Computed volumes per atom for crystals of two elements

Calculations with PBEsol in VASP 6.6.1 gave the volumes per atom listed here for 12 crystals of two elements. The mean atomic mass came from the formula, not from the calculations.

| crystal | mean atomic mass (u) | volume per atom (Å³) |
|---|---|---|
| Hf2Ta (P3m1) | 179.31 | 20.01 |
| Ti3W4 (I4mm) | 125.57 | 16.06 |
| Ir3Mo7 (P3m1) | 124.83 | 14.99 |
| CoW (WC type) | 121.39 | 13.07 |
| LaGe (Cmcm) | 105.77 | 28.34 |
| KBa (CsCl type) | 88.21 | 65.08 |
| NbAs (I4_1md) | 83.91 | 17.15 |
| ScNb3 (P2/m) | 80.92 | 18.34 |
| Mn3Pd (Imm2) | 67.81 | 11.36 |
| Al5Ir (R-3c) | 54.52 | 14.93 |
| V2N (I4_1/amd) | 38.63 | 10.44 |
| Na3N (ReO3 type) | 20.74 | 26.04 |

At the top of the range in volume per atom stood KBa with 65.08 Å³, and at the bottom V2N with 10.44 Å³. The values showed no evident connection between volume per atom and mean atomic mass.